Effective electron mass and band gap for a set of crystals that contain potassium

This table collects calculated effective electron mass and band gap for 9 crystals that contain potassium. The calculations were carried out in GPAW 26.7.0 with PBE. It should be said that the mean atomic mass is taken from the formula and is not an output of the calculations.

```
crystal             electron mass (mₑ)  band gap (eV)  mean atomic mass (u)
K4Si9Sn3P12 (Pm)                 0.467          0.891                 40.61
KCuTe2H2 (Pm)                    0.283          0.940                 59.98
K8Ag2Au2BiSb3 (Cm)               0.386          1.076                 93.55
K4Si7Sn5P12 (Pm)                 0.447          1.179                 47.08
K3SI (R3)                        0.376          1.778                 55.25
K2Al2SO3 (R-3m)                  0.410          2.879                 26.53
K2BrCl (P4mm)                    0.372          4.032                 48.39
RbKMg2F6 (Fm-3m)                 0.496          6.945                 28.72
K2SiF6 (Fm-3m)                   0.570          7.190                 24.47
```

Of the crystals in the table, K2SiF6 has the largest effective electron mass (0.570 mₑ) and KCuTe2H2 has the smallest effective electron mass (0.283 mₑ). There is a general tendency for the mean atomic mass to be lower where the effective electron mass is larger. One exception concerns K4Si9Sn3P12 and K2Al2SO3. The effective electron mass is larger for K4Si9Sn3P12 (0.467 mₑ) than for K2Al2SO3 (0.410 mₑ), while the mean atomic mass of K4Si9Sn3P12, at 40.61 u, is higher than that of K2Al2SO3, at 26.53 u. For the 3 crystals that contain silicon, the average effective electron mass comes to 0.495 mₑ, against 0.387 mₑ for the remaining crystals.